## Calculated minimum optical phonon frequency, maximum zone-centre phonon frequency without LO shift and formation energy for crystals of three elements

For 10 crystals of three elements, the minimum optical phonon frequency, maximum zone-centre phonon frequency without LO shift and formation energy were calculated with PET-OMat-S using UPET 0.3.1. The values are given below.

| crystal | structure | min. optical phonon at Γ (cm⁻¹) | max. phonon at Γ, no LO shift (cm⁻¹) | formation energy (eV/atom) |
|---|---|---|---|---|
| SiGePb | Imma | 28.84 | 362.9 | 0.2511 |
| CrMoSe6 | Fm-3m | -181.74 | 245.4 | 0.2295 |
| TiCu2Mo | Pmmm | 109.72 | 257.4 | 0.0749 |
| LaLuFe4 | F-43m | 115.63 | 210.8 | -0.0121 |
| Ga6CuRu | P-6m2 | 40.29 | 219.5 | -0.0540 |
| Ru3WGe4 | R3 | 81.51 | 291.9 | -0.1241 |
| TiAl2W | Pmmm | -69.99 | 352.2 | -0.2111 |
| TiMoC | I-4m2 | 133.60 | 720.5 | -0.4144 |
| Li3FeN2 | Ibam | 145.21 | 646.8 | -0.4514 |
| ZrWN2 | Imm2 | 212.55 | 590.0 | -0.9844 |

- In terms of formation energy, SiGePb comes out on top with 0.2511 eV/atom, and ZrWN2 at the bottom with -0.9844 eV/atom.
- A higher formation energy mostly goes together with a lower minimum optical phonon frequency in this table.
- Exceptions exist, such as TiCu2Mo compared with TiAl2W. The formation energy of TiCu2Mo (0.0749 eV/atom) is higher than that of TiAl2W (-0.2111 eV/atom), but its minimum optical phonon frequency (109.72 cm⁻¹) is higher than -69.99 cm⁻¹.
- The 3 crystals that contain tungsten have a mean formation energy of -0.4399 eV/atom. For the remaining crystals it is -0.0538 eV/atom.

For the phonon frequencies in the table, the convention is followed that imaginary values are given as negative. An imaginary frequency shows that this form of the structure is not stable.